The table below lists the maximum atomic spin moment and gap between filled and empty levels of 8 point defects in crystals that contain phosphorus, as calculated with r2SCAN+rVV10 in the unnamed code. The geometries were not relaxed with the method used here but beforehand with r2SCAN.

```
crystal       crystal structure                              defect  max. spin moment of an atom (μB)  gap between filled and empty levels (eV)
AlGa3As2P2                   Cm          Pb-doped, cell of 32 atoms                               0.1                                     0.000
Cu3PSe4                  Pmn2_1          Mn-doped, cell of 32 atoms                               4.1                                     0.057
AlGaIn2As2P2               Fmm2          Fe-doped, cell of 32 atoms                               3.5                                     0.303
Al4AsP3                    Amm2          Sn-doped, cell of 48 atoms                               0.1                                     0.360
Cu2AgPS4                 Pmn2_1          Pb-doped, cell of 32 atoms                               0.2                                     0.374
Cu2WP2Cl2                     –  P vacancy, sheet, cell of 27 atoms                               0.3                                     0.381
CuPN2                     I-42d          Pt-doped, cell of 32 atoms                               0.5                                     0.449
GaInP2                   Pmn2_1          Fe-doped, cell of 32 atoms                               3.5                                     0.504
```

The maximum atomic spin moment and the gap between filled and empty levels of these crystals do not appear to be related in any clear way.